A table of point defects in crystals that contain zinc and their change in volume per atom and distance to the site's neighbours

For a first look at point defects in crystals that contain zinc, the table shows the change in volume per atom and distance to the site's neighbours of 9 of them, as calculated with PBEsol in VASP 6.6.1.

```
crystal     crystal structure                      defect  change in volume (%)  mean distance to neighbours (Å)
TiZn2O4                P4_322  Sb-doped, cell of 28 atoms                  2.51                            2.015
Mg2Zn2Se3S               P3m1                      25% Al                  1.66                            2.455
ZnCuO2                   P3m1                      25% Ga                  0.75                            1.876
SrZnPF                 P4/nmm   S-doped, cell of 32 atoms                  0.37                            2.552
Zn2HgTe2Se               P3m1  Mn-doped, cell of 24 atoms                  0.33                            2.611
Mg3Zn2S5               I4/mmm                    16.7% Ag                  0.09                            2.586
Mg2Zn3CdO6               P3m1  Al-doped, cell of 36 atoms                 −0.24                            1.803
Cu2ZnSnS4                 I-4  Rh-doped, cell of 32 atoms                 −0.35                            2.270
ZnCdO2                     Cm                      25% Cu                 −4.31                            1.991
```

If you compare the change in volume per atom with the distance to the site's neighbours, no clear pattern shows up in this table. If you take only the 4 crystals that contain oxygen, their distance to the site's neighbours averages 1.921 Å, compared with 2.495 Å for the rest.